# The band gaps of crystals of three elements

Using VASP and PBE+D3(BJ), we obtained the band gaps of 9 crystals of three elements, listed in the table that follows. The mean atomic mass is not produced by the calculations but is fixed by the formula.

```
crystal   structure  band gap (eV)  mean atomic mass (u)
AgNO2          Imm2           1.33                  38.5
LiSbO2         P4mm           1.28                  40.2
SnSeS          P2/m           0.71                  76.6
CuAgS          Cmcm           0.51                  67.8
Sn3PbO4        I4mm           0.24                  78.4
GaBiI         P-3m1           0.00                 135.2
TaW3S8           Cm           0.00                  82.4
ReMoS4        P-3m1           0.00                  68.4
Hf2TiSe6      P-3m1           0.00                  97.6
```

The 3 crystals that contain oxygen have a mean band gap of 0.95 eV, compared with 0.20 eV for the rest. As a rule, though not a strict one, the mean atomic mass decreases as the band gap increases. One exception is given by Sn3PbO4 and ReMoS4: the band gap is larger for Sn3PbO4 (0.24 eV) than for ReMoS4 (0.00 eV), while the mean atomic mass is higher for Sn3PbO4 (78.4 u) than for ReMoS4 (68.4 u). Compared with measurements, band gaps from PBE+D3(BJ) are usually on the small side.